### Calculated surface energy and mean nearest-neighbour distance for films with (110) faces

Here are 11 films with (110) faces. For each I give the surface energy and mean nearest-neighbour distance as I calculated them at the MEAM level with LAMMPS 22 Jul 2025.

| crystal | crystal structure | film | surface energy (J/m²) | mean nearest-neighbour distance (Å) |
|---|---|---|---|---|
| CoCu2(110) | I4/mmm | 5.2 Å | 1.588 | 2.50 |
| AlFe3(110) | Fm-3m | 8.0 Å | 2.095 | 2.46 |
| Ni(110) | fcc | 13.5 Å | 2.182 | 2.46 |
| Pd(110) | fcc | 21.9 Å | 1.727 | 2.72 |
| FeCo(110) | CsCl type | 10.0 Å | 2.483 | 2.44 |
| AlNi(110) | CsCl type | 12.1 Å | 1.650 | 2.49 |
| Ti(110) | fcc | 7.2 Å | 2.273 | 2.81 |
| FePt(110) | P4/mmm | 5.7 Å | 2.764 | 2.60 |
| MnFeNi2(110) | P4/mmm | 3.7 Å | 1.918 | 2.42 |
| AlN(110) | zinc blende | 9.2 Å | 1.796 | 1.88 |
| MnCoNi2(110) | Pmmm | 4.1 Å | 1.588 | 2.44 |

As far as I can tell, knowing the mean nearest-neighbour distance of a crystal in this set tells you little about its surface energy. For the 4 crystals that contain iron I get a mean surface energy of 2.315 J/m², against 1.829 J/m² for all the others. The surface energy of Ni(110) is 2.182 J/m² and that of AlNi(110) is 1.650 J/m², even though their mean nearest-neighbour distances are nearly equal (2.46 Å and 2.49 Å).